Calculated band gap, density and mean nearest-neighbour distance for crystals of space group I-43d

Calculations with LDA in CP2K 2026.2 gave band gap, density and mean nearest-neighbour distance for 6 crystals of space group I-43d, as tabulated below.

```
crystal    band gap (eV)  density (g/cm³)  mean nearest-neighbour distance (Å)
Ga                 0.000              6.7                                2.770
Zr3N4              1.383              5.1                                2.051
Sn3N4              0.616              6.8                                2.020
Ge3N4              2.421              6.0                                1.825
Si3N4              4.024              3.5                                1.735
Si3Sb4O12          3.818              4.9                                1.717
```

Band gap and mean nearest-neighbour distance tend to move in opposite directions: where band gap is larger, mean nearest-neighbour distance is usually smaller. The tendency does not hold for Zr3N4 and Sn3N4. With band gap values of 1.383 eV and 0.616 eV, the mean nearest-neighbour distance of Zr3N4 is larger: 2.051 Å against 2.020 Å. Mean nearest-neighbour distance increases steadily down the group: Si3N4 1.735 Å, Ge3N4 1.825 Å, Sn3N4 2.020 Å.

Volumes from LDA tend to be slightly smaller than measured ones. The densities are therefore slightly too high.